The table lists the densities of states near the Fermi level of 8 crystals that contain tin, calculated with LDA in GPAW. The geometry of each crystal was taken from a previous relaxation with r2SCAN. The mean atomic mass is simply worked out from the formula, not obtained from the calculations.

| crystal | structure | DOS within 0.2 eV of the Fermi level (states/eV per atom) | mean atomic mass (u) |
|---|---|---|---|
| Cu3Sn2Bi3 | P4mm | 0.48 | 131.9 |
| SiSnP2 | I-42d | 0.14 | 52.2 |
| Cs2SnPCl | P-6m2 | 0.49 | 90.2 |
| Cu5PdSn2 | Pmm2 | 0.31 | 82.7 |
| Ni3Au3Sn2 | Pm | 0.53 | 125.6 |
| ScCuSn | half-Heusler | 0.18 | 75.7 |
| In4Ag5Sn | Cm | 0.34 | 111.7 |
| CdSnB4 | Pmmm | 0.28 | 45.7 |

The highest density of states near the Fermi level belongs to Ni3Au3Sn2, at 0.53 states/eV per atom. The lowest density of states near the Fermi level belongs to SiSnP2, at 0.14 states/eV per atom. As a tendency, a higher mean atomic mass goes with a higher density of states near the Fermi level. A few crystals may depart from it. Not every pair follows the tendency. Cu3Sn2Bi3 has the higher mean atomic mass (131.9 u, compared with 90.2 u for Cs2SnPCl), yet its density of states near the Fermi level is lower (0.48 states/eV per atom, compared with 0.49 states/eV per atom).